## Mean nearest-neighbour distance, band gap and density of crystals of space group R3m

This file holds mean nearest-neighbour distance, band gap and density for 9 crystals of space group R3m. The values come from LDA calculations run in GPAW 26.7.0. The mean atomic mass is given by the formula of each crystal. It is not a result of the calculations.

```
crystal  mean nearest-neighbour distance (Å)  band gap (eV)  mean atomic mass (u)  density (g/cm³)
MgHgTe2                               2.7633           0.32                   120            6.092
MgCdTe2                               2.7577           1.29                    98            5.019
MgPbSeS                               2.7308           0.55                    86            6.408
LiAsSe2                               2.6831           0.48                    60            4.965
MgZnTe2                               2.6326           1.33                    86            4.872
HfSeS                                 2.5665           0.00                    97            7.362
ZnSnSe2                               2.5236           0.25                    86            5.606
MgZnS2                                2.3227           2.40                    38            3.173
Si3GeO8                               1.6156           4.60                    24            2.193
```

Crystals with a higher mean atomic mass mostly have a larger mean nearest-neighbour distance as well. There are exceptions. Compare HfSeS and MgPbSeS. HfSeS has the higher mean atomic mass, 97 u against 86 u. But its mean nearest-neighbour distance is smaller, 2.5665 Å against 2.7308 Å. Among these crystals, the mean nearest-neighbour distance of MgHgTe2 is largest, at 2.7633 Å. The mean nearest-neighbour distance of Si3GeO8 is smallest, at 1.6156 Å. Series with one element going down a group: MgZnTe2 2.6326 Å, MgCdTe2 2.7577 Å, MgHgTe2 2.7633 Å. Each step gives a higher value of mean nearest-neighbour distance.

The band gaps here come from LDA. They are usually smaller than measured ones. Measured volumes are usually a little larger than those from LDA. As a result, LDA densities are slightly high.